The values of outward shift of the neighbours and maximum gap near the Fermi level in this table are calculated, not measured. They come from r2SCAN runs in VASP 6.6.1 for 11 point defects in crystals that contain yttrium.

| crystal | crystal structure | defect | mean outward shift of neighbours (Å) | max. gap near the Fermi level (eV) |
|---|---|---|---|---|
| YSc3Al2N6 | P3m1 | N vacancy (site 5 of 6), cell of 47 atoms | 0.06 | 0.29 |
| YSc5N6 | P2/m | Y-on-Sc antisite (site 2 of 3), cell of 24 atoms | 0.06 | 0.35 |
| Y3Sc2AlN6 | P3m1 | Sc-on-Y antisite (site 2 of 3), cell of 36 atoms | -0.07 | 0.60 |
| YSc2N3 | P2/m | N vacancy (site 3 of 4), cell of 23 atoms | 0.07 | 0.70 |
| Y2Sc2InN5 | R3m | Y-on-Sc antisite (site 1 of 2), cell of 30 atoms | 0.07 | 1.00 |
| YSc2In2N5 | R3m | Sc-on-In antisite (site 1 of 2), cell of 30 atoms | -0.04 | 1.22 |
| Y2ZnS4 | spinel | Y-on-Zn antisite, cell of 28 atoms | 0.16 | 1.62 |
| Y2TaNbO8 | C2 | O vacancy (site 1 of 4), cell of 23 atoms | -0.01 | 2.66 |
| YScTa2O8 | P2 | O vacancy (next to 2 Ta and 1 Y), cell of 23 atoms | -0.05 | 2.67 |
| YScO3 | P2_1/m | Y vacancy, cell of 29 atoms | 0.28 | 2.90 |
| YPO4 | I4_1/amd | O vacancy, cell of 35 atoms | -0.15 | 4.57 |

The Y vacancy in YScO3 has the largest outward shift of the neighbours in the table, at 0.28 Å. The O vacancy in YPO4 has the smallest, at -0.15 Å. These data show no clear trend of maximum gap near the Fermi level with outward shift of the neighbours.